### On the band gap on the k-point mesh and maximum atomic spin moment of crystals that contain chromium

In the table that follows, 18 crystals that contain chromium are listed together with their band gap on the k-point mesh and maximum atomic spin moment, as calculated with r2SCAN in VASP. Prior to these calculations, the structures had been relaxed with PBE+U. Gaps under 0.1 eV are given as zero. The mean atomic mass given in the table is not a result of the calculations but follows directly from the formula.

| crystal | mean atomic mass (u) | gap on the k-point mesh (eV) | max. spin moment of an atom (μB) |
|---|---|---|---|
| TiCrAg2O4 (Imma) | 47.4 | 0.0 | 3.74 |
| Li4Cr3NiO8 (C2/m) | 23.2 | 0.0 | 2.81 |
| MnCr3Ag2O8 (R3m) | 39.6 | 0.0 | 4.39 |
| CrHgO2 (Pnma) | 71.1 | 0.0 | 2.88 |
| CaCr2P2O10 (Fddd) | 24.4 | 0.0 | 2.40 |
| Sr3CrRuO7 (Amm2) | 44.0 | 0.0 | 2.63 |
| NaCr7O12 (Im-3) | 28.9 | 0.0 | 2.99 |
| Mn3CrGeO7 (P6_3) | 33.5 | 0.0 | 4.40 |
| CrHgO3 (P4/mbm) | 60.1 | 0.0 | 2.40 |
| YCrFeO4 (C2) | 37.2 | 0.3 | 3.70 |
| Rb2Cr4O7 (Cm) | 37.8 | 0.4 | 3.04 |
| Ba2CrO4 (Pnma) | 55.8 | 1.4 | 1.82 |
| CrIn2F5 (Cmcm) | 47.1 | 2.1 | 2.85 |
| Li3CrAl2O6 (P2_1/c) | 18.6 | 2.1 | 2.88 |
| RbCrNiF6 (Imma) | 34.5 | 2.3 | 2.86 |
| CaLaCrO4 (Cmcm) | 42.1 | 2.4 | 2.74 |
| CaCrB3O7 (Cmme) | 19.7 | 2.4 | 2.89 |
| Li3CrF6 (P-4n2) | 18.7 | 3.4 | 2.88 |

The largest maximum atomic spin moment in the table is found for Mn3CrGeO7 (4.40 μB), and the smallest maximum atomic spin moment for Ba2CrO4 (1.82 μB). For these crystals, knowledge of the maximum atomic spin moment gives no clear indication of the mean atomic mass. The crystals Li4Cr3NiO8 and CrIn2F5 have nearly the same maximum atomic spin moment (2.81 μB and 2.85 μB), yet their mean atomic masses differ clearly (23.2 u and 47.1 u).